The following table gives calculated values of ionisation energy, band gap and electron affinity for 10 films that contain oxygen. All calculations used PBE0@PBE and were run in GPAW 26.7.0. All structures had been relaxed with PBEsol before these calculations were made.

```
crystal        crystal structure    film  ionisation energy (eV)  band gap (eV)  electron affinity (eV)
HfO2(100)                 Pca2_1  10.4 Å                   8.784            6.7                   2.083
KAgSiO3(001)                C2/c   7.5 Å                   6.726            4.6                   2.124
MgWO4(001)                  P2/c   4.9 Å                   9.352            7.0                   2.324
CO2(0001)                 P3_121   4.6 Å                  11.058            8.5                   2.549
ZrO2(100)                 Pca2_1  10.5 Å                   8.917            6.2                   2.725
WPbO4(001)                I4_1/a  14.9 Å                   8.228            5.1                   3.174
LiInO2(11-20)               R-3m   9.5 Å                   7.107            3.9                   3.249
SiO2(0001)                P3_221   5.5 Å                  10.037            6.2                   3.845
Zn3CdO4(010)                  Cm   5.0 Å                   7.692            3.6                   4.059
SnSiO4(010)                 Cmmm   9.7 Å                   8.693            3.8                   4.890
```

Reading down the ionisation energy column, the highest value is that of CO2(0001), 11.058 eV, and the lowest value is that of KAgSiO3(001), 6.726 eV. A larger band gap mostly goes with a higher ionisation energy in this table. Compare KAgSiO3(001) and Zn3CdO4(010): the band gap is 4.6 eV for KAgSiO3(001) and 3.6 eV for Zn3CdO4(010), so KAgSiO3(001) has the larger band gap. Its ionisation energy, however, is lower: 6.726 eV against 7.692 eV.